Listed here are 13 crystals of four elements with their mean nearest-neighbour distance and density of states near the Fermi level. The values come from calculations with PBEsol, run in Quantum ESPRESSO.

| crystal | mean nearest-neighbour distance (Å) | DOS within 0.2 eV of the Fermi level (states/eV per atom) |
|---|---|---|
| InSb3Se2O4 (Amm2) | 2.3466 | 0.08 |
| CoPtSiGe (Pmc2_1) | 2.3063 | 0.23 |
| Zr2HfCN2 (P3m1) | 2.2739 | 0.28 |
| YNbCu2Si4 (P4mm) | 2.5080 | 0.30 |
| NbFeSn2O6 (P4/mmm) | 2.0820 | 0.32 |
| MnAl2ReSn2 (P-4m2) | 2.6422 | 0.35 |
| HfTi2Nb2N5 (R-3m) | 2.1500 | 0.35 |
| AlGa2Sb2As (I-4m2) | 2.7431 | 0.37 |
| TaSiSnC (Pmn2_1) | 2.1994 | 0.46 |
| Ni3PtSiGe (P3m1) | 2.3842 | 0.55 |
| MgMn2Ni4Si (R-3m) | 2.3985 | 0.64 |
| Mn3Ga2Co3N2 (Pmmm) | 1.9945 | 0.87 |
| AlCoNiRu (F-43m) | 2.4880 | 1.01 |

In this set the mean nearest-neighbour distance is largest for AlGa2Sb2As (2.7431 Å) and smallest for Mn3Ga2Co3N2 (1.9945 Å). The mean nearest-neighbour distance gives little guide to the density of states near the Fermi level here. YNbCu2Si4 and AlCoNiRu have nearly the same mean nearest-neighbour distance, 2.5080 Å and 2.4880 Å, but clearly different densities of states near the Fermi level, 0.30 states/eV per atom and 1.01 states/eV per atom.